### Change in volume per atom, gap between filled and empty levels and distance to the site's neighbours of point defects in crystals that contain niobium

Below are 8 point defects in crystals that contain niobium, each with its change in volume per atom, gap between filled and empty levels and distance to the site's neighbours as calculated with HSE06 in the unnamed code.

```
crystal    crystal structure                      defect  change in volume (%)  gap between filled and empty levels (eV)  mean distance to neighbours (Å)
NbGaO4                  P2/c  Mo-doped, cell of 48 atoms                  -0.1                                       1.9                            1.968
LiNbO3                   R3c  Cd-doped, cell of 40 atoms                   3.0                                       2.2                            2.227
Ca2Nb2O7               Fd-3m  Bi-doped, cell of 44 atoms                   0.6                                       0.0                            2.265
KNbO3                   Amm2  Ta-doped, cell of 40 atoms                  -0.3                                       3.6                            2.014
NbInO4                  P2/c  Pb-doped, cell of 24 atoms                   2.6                                       0.0                            2.293
NbAlO4                  C2/m  Sn-doped, cell of 36 atoms                   3.3                                       1.4                            2.034
Mg3Nb6O11              P-3m1  As-doped, cell of 40 atoms                   3.5                                       0.0                            2.494
Nb2O5                   C2/c                        5% V                  -0.6                                       3.8                            1.925
```

- Ta-doped KNbO3 (distance to the site's neighbours 2.014 Å) and Sn-doped NbAlO4 (distance to the site's neighbours 2.034 Å) are nearly level in distance to the site's neighbours. In gap between filled and empty levels they differ clearly, 3.6 eV against 1.4 eV.
- Crystals with a larger distance to the site's neighbours mostly have a smaller gap between filled and empty levels.
- Cd-doped LiNbO3 and Mo-doped NbGaO4 go against this. Cd-doped LiNbO3 has the larger distance to the site's neighbours, 2.227 Å to 1.968 Å, while its gap between filled and empty levels of 2.2 eV is larger than the 1.9 eV of Mo-doped NbGaO4.